# Calculated static permittivity, lattice parameter c, formation energy and electronic permittivity for crystals of space group Cm that contain oxygen

The table holds calculated static permittivity, lattice parameter c, formation energy and electronic permittivity for 6 crystals of space group Cm that contain oxygen. All runs used r2SCAN in the unnamed plane-wave code.

```
crystal,static relative permittivity,c (Å),formation energy (eV/atom),electronic relative permittivity
ThZrTiO6,42.51,7.1466,-3.711,4.58
Mg2AlGa3O8,9.55,5.8379,-2.576,3.40
MgAlGaO4,9.06,5.7905,-2.797,3.25
Mg2Al3GaO8,8.77,5.7530,-2.982,3.09
Li3AlGa2O6,8.76,5.4365,-2.235,3.19
Li3Al2GaO6,8.16,5.4074,-2.459,3.03
```

On the whole, a higher static permittivity mostly comes with a lower formation energy here. I note an exception in Mg2AlGa3O8 and Mg2Al3GaO8. The static permittivity is 9.55 for Mg2AlGa3O8 and 8.77 for Mg2Al3GaO8, and the formation energy is −2.576 eV/atom and −2.982 eV/atom, so the formation energy of Mg2AlGa3O8 is higher.